Crystals of space group C222 that contain oxygen, calculated formation energy and lattice parameter b

This table holds calculated formation energy and lattice parameter b of 14 crystals of space group C222 that contain oxygen. Method: PBE+U, program: VASP. Unlike the other columns, mean atomic mass needs no calculation beyond the formula.

```
crystal,formation energy (eV/atom),mean atomic mass (u),b (Å)
Er3YV4O16,-3.215,43.8,10.13
Gd3YV4O16,-3.183,42.5,10.30
Lu3ScV4O16,-3.170,42.9,9.92
NaTi2NiO6,-2.579,27.3,9.86
TlFeSi2O6,-2.329,41.2,9.88
Mn7Cr4NiO16,-2.102,32.4,8.93
Mg2ZnFe9O16,-1.911,31.2,8.57
Mn8Cd3CoO16,-1.859,39.0,8.39
Zn3CrFe8O16,-1.740,34.0,8.62
FeCuGe2O6,-1.670,36.1,9.82
FeAgGe2O6,-1.645,40.5,9.98
Cr3Co9O16,-1.490,33.7,8.40
CoAgSn2O6,-1.351,50.0,10.49
MgNi11O16,-1.154,33.1,9.03
```

Where the mean atomic mass is higher, the lattice parameter b is usually larger too. Compare Mn8Cd3CoO16 and NaTi2NiO6: the mean atomic mass is higher for Mn8Cd3CoO16 (39.0 u, against 27.3 u), but the lattice parameter b is smaller (8.39 Å, against 9.86 Å). Lattice parameter b ranges from 8.39 Å for Mn8Cd3CoO16 to 10.49 Å for CoAgSn2O6. Not every crystal here is known to be makeable. Calculations of this kind cannot settle that, and some of these crystals exist only on paper.